Here we collect shear modulus, elastic constant C12 and density of 13 crystals that contain strontium, each value calculated with LDA using SIESTA.

| crystal | structure | shear modulus (GPa) | C12 (GPa) | density (g/cm³) |
|---|---|---|---|---|
| SrGeO3 | cubic perovskite | 140 | 110.1 | 6.33 |
| Sr2VAlO6 | Fm-3m | 131 | 125.4 | 5.47 |
| SrHfO3 | cubic perovskite | 115 | 80.7 | 7.78 |
| Sr2TiNbO6 | P4/mmm | 115 | 157.3 | 5.63 |
| SrTiO3 | I4/mcm | 105 | 101.6 | 5.30 |
| Sr2TiIrO6 | P4/mmm | 104 | 168.0 | 7.29 |
| SrAgO2 | P4/mmm | 63 | 124.1 | 6.68 |
| SrAlS2F | P4/mmm | 62 | 66.1 | 3.83 |
| Sr2CaMoO6 | Fm-3m | 58 | 61.4 | 5.02 |
| SrSi2 | R-3m | 41 | 47.7 | 3.46 |
| SrGeS3 | cubic perovskite | 32 | 36.2 | 3.96 |
| BaSrW2O8 | I-4 | 30 | 79.0 | 6.71 |
| SrPbSe2 | R-3m | 30 | 27.2 | 6.54 |

The elastic constant C12 and the shear modulus tend to rise together here: a higher elastic constant C12 usually comes with a higher shear modulus. Not every pair follows the pattern. For Sr2TiIrO6 and SrGeO3, the elastic constants C12 are 168.0 GPa and 110.1 GPa, so Sr2TiIrO6 has the higher elastic constant C12, yet the shear moduli are 104 GPa and 140 GPa, and the shear modulus of Sr2TiIrO6 is the lower one. The elastic constant C12 hardly separates Sr2VAlO6 (125.4 GPa) from SrAgO2 (124.1 GPa). The shear modulus does, with 131 GPa against 63 GPa. Averaged over the 9 crystals that contain oxygen, the shear modulus is 96 GPa, against 41 GPa for the rest.